### Computed Fermi velocity and mean nearest-neighbour distance for crystals that contain boron

We calculated the Fermi velocity and mean nearest-neighbour distance of 6 crystals that contain boron with PBE as implemented in CP2K 2026.2, and the table that follows reports the values obtained. No calculation was needed for the mean atomic mass, which is obtained directly from the chemical formula.

<table>
<tr><th>crystal</th><th>structure</th><th>mean Fermi velocity (×10⁵ m/s)</th><th>mean atomic mass (u)</th><th>mean nearest-neighbour distance (Å)</th></tr>
<tr><td>MgB2</td><td>P6/mmm</td><td>8.6</td><td>15.31</td><td>2.0291</td></tr>
<tr><td>FeNiB2</td><td>Amm2</td><td>3.8</td><td>34.04</td><td>1.9613</td></tr>
<tr><td>SrB2</td><td>P6/mmm</td><td>4.0</td><td>36.41</td><td>2.2504</td></tr>
<tr><td>HfB</td><td>rock salt</td><td>6.7</td><td>94.65</td><td>2.4170</td></tr>
<tr><td>W2SiB</td><td>P-6m2</td><td>3.6</td><td>101.64</td><td>2.3428</td></tr>
<tr><td>Ir2B</td><td>antifluorite</td><td>6.2</td><td>131.75</td><td>2.3061</td></tr>
</table>

The mean nearest-neighbour distance and the mean atomic mass broadly rise together: crystals whose mean nearest-neighbour distance is larger usually also have a higher mean atomic mass. An exception to the trend appears when HfB is compared with Ir2B. The mean nearest-neighbour distance of HfB, 2.4170 Å, is larger than that of Ir2B, 2.3061 Å, and still its mean atomic mass is lower, 94.65 u against 131.75 u. The mean nearest-neighbour distance of HfB, 2.4170 Å, is the largest in the set, whereas that of FeNiB2, 1.9613 Å, is the smallest.